The table below gives the lattice parameter a, transverse speed of sound and shear modulus of 9 crystals of space group Pm-3m that contain oxygen. I calculated all values with MACE-MPA-0 in MACE.

| crystal | a (Å) | transverse speed of sound (km/s) | shear modulus (GPa) |
|---|---|---|---|
| Ba3GaO | 5.4700 | 1.841 | 17.12 |
| SbO | 4.6755 | 2.053 | 28.31 |
| Cd4S3O | 5.3363 | 2.270 | 31.63 |
| Ca4Se3O | 5.7619 | 3.124 | 35.02 |
| MgCd3O4 | 4.6845 | 2.735 | 51.42 |
| Sc3InO | 4.4778 | 3.513 | 60.65 |
| Sc3AlO | 4.3959 | 4.269 | 63.36 |
| Sc3GaO | 4.3750 | 3.830 | 64.15 |
| NbO | 4.2490 | 3.683 | 95.95 |

The table shows a general trend of higher shear moduli in crystals with higher transverse speeds of sound. The tendency does not hold for Sc3AlO and NbO. The transverse speed of sound is 4.269 km/s for Sc3AlO and 3.683 km/s for NbO, so it is higher for Sc3AlO, whereas the shear modulus of Sc3AlO (63.36 GPa) is lower than that of NbO (95.95 GPa).